The table lists 10 point defects in crystals that contain tin. For each, the change in volume per atom and distance to the site's neighbours come from r2SCAN calculations run in VASP.

```json
[
  {"crystal": "GeSn2Te2Se", "crystal structure": "P3m1", "defect": "25% Bi", "change in volume (%)": -0.45, "mean distance to neighbours (Å)": 3.186},
  {"crystal": "Zr2Sn2Se3S5", "crystal structure": "Cm", "defect": "Cl-doped, cell of 24 atoms", "change in volume (%)": 1.59, "mean distance to neighbours (Å)": 2.801},
  {"crystal": "GeSn", "crystal structure": "P3m1", "defect": "6.25% In, +1% biaxial strain in the (0001) plane", "change in volume (%)": 0.30, "mean distance to neighbours (Å)": 2.727},
  {"crystal": "SiGeSn", "crystal structure": "P3m1", "defect": "25% Ga", "change in volume (%)": -3.72, "mean distance to neighbours (Å)": 2.482},
  {"crystal": "Cu2ZnSnS4", "crystal structure": "I-42m", "defect": "Mn-doped, cell of 32 atoms", "change in volume (%)": 2.20, "mean distance to neighbours (Å)": 2.397},
  {"crystal": "GeSn3C2", "crystal structure": "P6_3mc", "defect": "5.56% Ga", "change in volume (%)": -1.78, "mean distance to neighbours (Å)": 2.154},
  {"crystal": "SiSn", "crystal structure": "I-4m2", "defect": "6.67% B", "change in volume (%)": -2.84, "mean distance to neighbours (Å)": 2.135},
  {"crystal": "Si3SnO8", "crystal structure": "Cmmm", "defect": "Sb-doped, cell of 24 atoms", "change in volume (%)": 9.40, "mean distance to neighbours (Å)": 2.066},
  {"crystal": "Si6SnC7", "crystal structure": "R3m", "defect": "5.56% Ga", "change in volume (%)": 0.69, "mean distance to neighbours (Å)": 2.029},
  {"crystal": "HfZn2SnO6", "crystal structure": "R3", "defect": "Al-doped, cell of 40 atoms", "change in volume (%)": -0.20, "mean distance to neighbours (Å)": 1.884}
]
```

The distance to the site's neighbours does not follow the change in volume per atom in any clear way in this set. Split the table by whether the crystals contain germanium: the 4 that do average -1.41 % in change in volume per atom, the others 1.81 %. The change in volume per atom ranges from -3.72 % for SiGeSn with 25% Ga to 9.40 % for Sb-doped Si3SnO8.